This table gives the defect formation energy and outward shift of the neighbours of 20 point defects in crystals that contain oxygen, as obtained from SevenNet-0 calculations carried out in SevenNet 0.13.0.

```
crystal    crystal structure                                                                              defect  defect formation energy (eV)  mean outward shift of neighbours (Å)
KBe2BO3F2                R32                                                         F vacancy, cell of 35 atoms                          4.94                                  0.54
TaNbO5                Pmc2_1                                 O vacancy (next to 1 Nb and 1 Ta), cell of 27 atoms                          4.35                                  0.45
ZrHfO4                I4_1md                                                        Hf vacancy, cell of 23 atoms                         15.79                                  0.38
ScIn3O6                   R3                                          In vacancy (site 1 of 3), cell of 29 atoms                          7.92                                  0.22
Al3InO6                   R3                                           O vacancy (3-fold site), cell of 39 atoms                          6.43                                  0.19
HfO2                P4_2/mnm                                                        Hf vacancy, cell of 23 atoms                          5.92                                  0.19
ScAl2InO6                 R3                                          Al vacancy (site 2 of 2), cell of 39 atoms                         11.33                                  0.17
InGaZnO4                Imma                                                 In-on-Ga antisite, cell of 28 atoms                          0.88                                  0.12
Mg2ZnCdO4             P4/mmm                                                 Cd-on-Zn antisite, cell of 32 atoms                          0.64                                  0.11
Si2GeSnO8                 Pm                                   Ge-on-Si antisite (site 2 of 2), cell of 48 atoms                          2.68                                  0.08
NaScO2                  R-3m                                                        Na vacancy, cell of 27 atoms                          3.10                                  0.07
Y2TaNbO8                  C2                                           O vacancy (site 4 of 4), cell of 23 atoms                          6.09                                  0.07
Sc2CO                   R-3m                                                         O vacancy, cell of 27 atoms                          6.12                                  0.07
BaZrO3                P4/mmm  O vacancy (site 1 of 2), +1.5% biaxial strain in the (001) plane, cell of 29 atoms                          6.31                                  0.06
Mg4ZnO5                 C2/m                                          O vacancy (next to 6 Mg), cell of 29 atoms                          7.40                                  0.03
ZrO2                  Pca2_1                                           O vacancy (4-fold site), cell of 23 atoms                          6.09                                  0.02
LiAlO2                  R-3m              O vacancy, −0.75% biaxial strain in the (0001) plane, cell of 27 atoms                          7.97                                 −0.03
Zr3GeO8                I-42m                                   Ge-on-Zr antisite (8-fold site), cell of 24 atoms                          7.56                                 −0.05
Y2SiGeO7                  Cm                                                 Si-on-Ge antisite, cell of 55 atoms                         −3.43                                 −0.11
SnSiO4              I4_1/amd                                                         O vacancy, cell of 35 atoms                          5.25                                 −0.19
```

The outward shift of the neighbours ranges from −0.19 Å for the O vacancy in SnSiO4 to 0.54 Å for the F vacancy in KBe2BO3F2. Knowing the outward shift of the neighbours of a crystal in this set tells one little about its defect formation energy. If the table is split into the 3 crystals that contain silicon and the others, the mean outward shift of the neighbours is −0.07 Å for the first group and 0.15 Å for the second.

Each defect is neutral, and its energy is computed for atoms exchanged with the pure elements.